This table covers 9 point defects in crystals that contain sulfur. For each crystal it gives distance to the site's neighbours and maximum gap near the Fermi level. The values come from rev-vdW-DF2 calculations run in VASP.

\begin{tabular}{lrrrr}
\hline
crystal & crystal structure & defect & mean distance to neighbours (Å) & max. gap near the Fermi level (eV) \\
\hline
CdPbSeS & P3m1 & Tl-doped, cell of 36 atoms & 2.964 & 0.41 \\
SiSn2S4 & P2\_1/c & Sb-doped, cell of 28 atoms & 2.699 & 1.08 \\
Ga2SeS & P-6m2 & Bi-doped, cell of 32 atoms & 2.699 & 0.85 \\
GeS & Pnma & 6.25\% In & 2.670 & 0.72 \\
Ge4S3O & Pm & 6.25\% In & 2.601 & 0.92 \\
TiS3 & P2\_1/m & Hf-doped, cell of 32 atoms & 2.599 & 0.34 \\
Mo2TeSeS2 & P3m1 & Cl-doped, cell of 24 atoms & 2.489 & 0.28 \\
WSeS & P-6m2 & Nb-doped, cell of 24 atoms & 2.468 & 0.78 \\
ZnPbS2 & P6\_3mc & Ag-doped, cell of 32 atoms & 2.414 & 0.92 \\
\hline
\end{tabular}

In this table, the distance to the site's neighbours and the maximum gap near the Fermi level show no clear relation.